For 10 films that contain sulfur, the table reports the electron affinity, ionisation energy, band gap and surface energy as calculated with r2SCAN in the unnamed code.

```
crystal            crystal structure    film  electron affinity (eV)  ionisation energy (eV)  band gap (eV)  surface energy (J/m²)
Mg2SnS3(10-10)                 P-3m1  13.1 Å                     2.9                     4.3            1.4                    0.7
CuAsS(100)                      Pnma   5.6 Å                     4.1                     4.6            0.5                    0.5
Ag2GeTeS2(010)                  Imm2  17.8 Å                     4.7                     5.2            0.5                    0.3
GaAg2BS4(100)                    I-4   5.5 Å                     3.7                     5.6            1.9                    0.6
BeAg2SnS4(100)                   I-4  14.1 Å                     3.9                     5.6            1.7                    0.8
ZnCdSeS(11-20)                   R3m  10.0 Å                     4.0                     6.0            2.0                    0.3
Zn2Cd2HgS5(11-20)                R3m   4.0 Å                     3.7                     6.2            2.5                    0.3
Zn2Cd2SeS3(11-20)                R3m   4.0 Å                     3.5                     6.2            2.7                    0.4
CdS(11-20)                  wurtzite  10.3 Å                     4.2                     6.3            2.2                    0.4
InTlS2(100)                   I4/mcm   7.7 Å                     4.6                     6.3            1.7                    0.2
```

A mean ionisation energy of 6.2 eV holds for the 4 crystals that contain cadmium, against 5.3 eV for the rest. A higher ionisation energy generally goes along with a larger band gap in this table, although the trend is not strict. One exception involves InTlS2(100) and ZnCdSeS(11-20). The ionisation energy of InTlS2(100) (6.3 eV) exceeds that of ZnCdSeS(11-20) (6.0 eV), while its band gap (1.7 eV) is smaller than that of ZnCdSeS(11-20) (2.0 eV).